Calculations with LDA in FLEUR were carried out for 14 crystals that contain niobium. The table gives the resulting density of states near the Fermi level and Fermi velocity. The structures used here are those obtained from a relaxation with r2SCAN. The column for mean atomic mass requires no calculation of the kind described above. It is determined by the formula.

```
crystal   structure  DOS within 0.2 eV of the Fermi level (states/eV per atom)  mean atomic mass (u)  mean Fermi velocity (×10⁵ m/s)
NbCo2Pt     Heusler                                                        1.5                   101                             2.0
TiNb2C         R-3m                                                        1.0                    61                             2.9
Nb2W         I4/mmm                                                        1.0                   123                             5.3
NbMo           R-3m                                                        0.9                    94                             5.8
Nb2SiC         R-3m                                                        0.6                    56                             4.4
TiNbN2         Pmm2                                                        0.6                    42                             2.8
NbAlCuPt      F-43m                                                        0.6                    95                             4.0
NbMo      CsCl type                                                        0.6                    94                             8.3
Nb2GeC         R-3m                                                        0.6                    68                             4.8
NbMoCN         P3m1                                                        0.4                    54                             3.3
NbN              Cm                                                        0.4                    53                             2.7
NbSi2        I4/mmm                                                        0.3                    50                             6.7
NbN        wurtzite                                                        0.3                    53                             3.1
NbN       NiAs type                                                        0.2                    53                             4.4
```

Within this set, the Fermi velocity shows no evident dependence on the mean atomic mass. The Fermi velocity ranges from 2.0 ×10⁵ m/s for NbCo2Pt to 8.3 ×10⁵ m/s for NbMo (CsCl type). The 3 crystals that contain molybdenum have a mean Fermi velocity of 5.8 ×10⁵ m/s, the remaining ones a mean of 3.9 ×10⁵ m/s.